The table below lists maximum atomic spin moment and gap between filled and empty levels for 9 point defects in crystals that contain silicon. All values were calculated with vdW-DF-C09 in SIESTA. The crystal structures had been relaxed beforehand with PBE, a different method from the one used here.

```
crystal    crystal structure                                                               defect  max. spin moment of an atom (μB)  gap between filled and empty levels (eV)
Si2GeO6                   C2                                            B-doped, cell of 36 atoms                               0.2                                      0.09
ZrSiO4                 I-4m2  Ta-doped, −3.6% biaxial strain in the (001) plane, cell of 30 atoms                               0.4                                      0.00
SiGeO4                C222_1                                     F interstitial, cell of 25 atoms                               0.2                                      0.21
MgSiO3                  C2/m                                           Cu-doped, cell of 30 atoms                               0.6                                      0.60
SiGeN2O                   Cm                                            B-doped, cell of 30 atoms                               0.3                                      0.09
Si2GeN4                   Pm                                            S-doped, cell of 28 atoms                               0.3                                      0.03
Ni2SiO4               spinel                                           Al-doped, cell of 28 atoms                               1.5                                      0.00
Zr2HfSiO8               Cmmm                                            V-doped, cell of 48 atoms                               1.0                                      0.67
Si5Ge3                  P3m1                           Ge vacancy (site 1 of 3), cell of 31 atoms                               0.0                                      0.00
```

Knowing the gap between filled and empty levels of a crystal here tells you little about its maximum atomic spin moment. The mean gap between filled and empty levels is 0.08 eV for the 5 crystals that contain germanium. It is 0.32 eV for all others.